The table lists 12 tungsten vacancies in crystals that contain selenium. For each crystal it gives the outward shift of the neighbours and maximum shift of a host atom. All values were calculated with PBE+D3(BJ) in VASP 6.6.1.

```
crystal     crystal structure                                               defect  mean outward shift of neighbours (Å)  max. shift of a host atom (Å)
WTeSe                   P-6m2           W vacancy (next to 6 Te), cell of 23 atoms                                -0.119                          0.134
WMoTeSe3                 Imm2  W vacancy (next to 2 Se and 4 Te), cell of 23 atoms                                -0.105                          0.133
W3MoSe8                  Pmm2            W vacancy (site 1 of 3), cell of 23 atoms                                -0.036                          0.054
WMoSe4                  P-6m2                          W vacancy, cell of 23 atoms                                -0.036                          0.055
NbW2MoSe8                Pmm2            W vacancy (site 2 of 2), cell of 23 atoms                                -0.015                          0.069
W4TeSe7                  P3m1            W vacancy (site 2 of 4), cell of 35 atoms                                -0.013                          0.049
W3MoSeS7                 P3m1            W vacancy (site 3 of 3), cell of 47 atoms                                 0.002                          0.079
NbW3Se4S4                P3m1            W vacancy (site 2 of 3), cell of 35 atoms                                 0.002                          0.106
TiWSeS3                  P3m1                          W vacancy, cell of 23 atoms                                 0.015                          0.407
TaW3Se8                  Pmm2            W vacancy (site 3 of 3), cell of 23 atoms                                 0.020                          0.121
W2SeS3                  P-6m2            W vacancy (site 3 of 3), cell of 35 atoms                                 0.037                          0.069
W2Mo2Se3S5               P3m1            W vacancy (site 1 of 2), cell of 35 atoms                                 0.045                          0.080
```

The maximum shift of a host atom ranges from 0.049 Å to 0.407 Å. The low end is the W vacancy in W4TeSe7. The high end is the W vacancy in TiWSeS3. In this table, the maximum shift of a host atom and the outward shift of the neighbours show no clear relation.